Calculations with the unnamed code at the HISS+SOC level supply the density and minimum direct gap of the 14 crystals of three elements assembled in the table.

```
crystal           density (g/cm³)  minimum direct gap (eV)
HfSn3O8 (Cmmm)                7.7                     5.13
GaInTe2 (I4/mcm)              6.0                     0.30
SrW2O6 (C2/m)                 7.4                     3.13
AlIn3As4 (P3m1)               5.3                     1.14
PbSeS (P4/mbm)                7.0                     1.01
BaW2Se6 (C2/m)                6.4                     1.25
MgNb2O6 (C2/m)                4.6                     6.50
MgV2O6 (C2/m)                 3.2                     5.31
MgTa2O6 (C2/m)                7.3                     7.05
GeSn3O8 (Cmmm)                7.0                     4.42
AlIn3Sb4 (P3m1)               5.4                     0.86
CuBSe2 (I-42d)                5.7                     2.71
AlIn3P4 (P3m1)                4.3                     2.36
Mg5ZnTe6 (P-31m)              5.1                     0.52
```

The densities do not follow the minimum direct gaps in any recognisable way across these crystals. Averaged over the 4 crystals that contain magnesium, the density is 5.0 g/cm³, while the other crystals average 6.2 g/cm³.